# Computed band gaps for crystals of space group P4/mmm

The table below lists band gaps for 8 crystals of space group P4/mmm, calculated with HSE06 in PySCF. Before these calculations, all crystal structures were relaxed with PBEsol. The average atomic mass column is taken from the chemical formula, not computed.

\begin{tabular}{lrr}
\hline
crystal & mean atomic mass (u) & band gap (eV) \\
\hline
Cs2IBr & 118 & 5.095 \\
Cs2ICl & 107 & 5.130 \\
CaSnTe2 & 103 & 0.253 \\
Rb2IBr & 94 & 5.021 \\
RbIBr2 & 93 & 1.626 \\
Ca2TeSe & 72 & 2.506 \\
K2IBr & 71 & 5.164 \\
RbBr2Cl & 70 & 2.769 \\
\hline
\end{tabular}

- Of all entries, K2IBr has the largest band gap, at 5.164 eV. CaSnTe2 has the smallest, at 0.253 eV.
- Sorted by mean atomic mass, the band gap values are scattered without a clear pattern.
- With mean atomic mass at 94 u and 93 u, Rb2IBr and RbIBr2 are almost equal there, yet their band gap differs: 5.021 eV against 1.626 eV.